Below are maximum gap near the Fermi level and distance to the site's neighbours for 16 point defects in crystals that contain sulfur. These are calculated values, obtained with r2SCAN+D3(BJ)-ATM in the unnamed code.

```
crystal	crystal structure	defect	max. gap near the Fermi level (eV)	mean distance to neighbours (Å)
Ga2TeS2	I4_1md	Cl-doped, cell of 30 atoms	1.37	2.8258
MoS2	R3m	I-doped, cell of 48 atoms	0.81	2.7856
YS2	C2/m	Hf-doped, cell of 24 atoms	1.88	2.6444
HfS2	CdI2 type	25% Cl	0.83	2.6281
Sb2AsS2	C2/m	Al-doped, cell of 30 atoms	0.34	2.5183
WMoS4	P-6m2	11.1% Sc, −0.5% biaxial strain in the (0001) plane	1.06	2.4739
BiAs2S4	P1	Ge-doped, cell of 28 atoms	0.95	2.4676
ZnS	wurtzite	Nb-doped, cell of 36 atoms	1.51	2.4627
HfSnS4	P-3m1	25% Al	1.17	2.4527
SiS2	P2_1/c	Sn-doped, cell of 36 atoms	3.08	2.3992
MoSeS	R3m	P-doped, −3% biaxial strain in the (0001) plane, cell of 36 atoms	0.97	2.3849
Zn6TeSe3S2	P2	P-doped, cell of 24 atoms	0.88	2.3396
ZnCu2GeS4	Pmn2_1	Ga-doped, cell of 32 atoms	1.04	2.2728
InSbS	C2/m	O-doped, cell of 36 atoms	1.12	2.1334
ZrSeS	C2/m	12.5% N	0.65	2.0659
Cu2ZnSnS4	I-4	B-doped, cell of 32 atoms	0.82	1.9786
```

The maximum gap near the Fermi level ranges from 0.34 eV for Al-doped Sb2AsS2 to 3.08 eV for Sn-doped SiS2. For these crystals, the distance to the site's neighbours and the maximum gap near the Fermi level appear unrelated.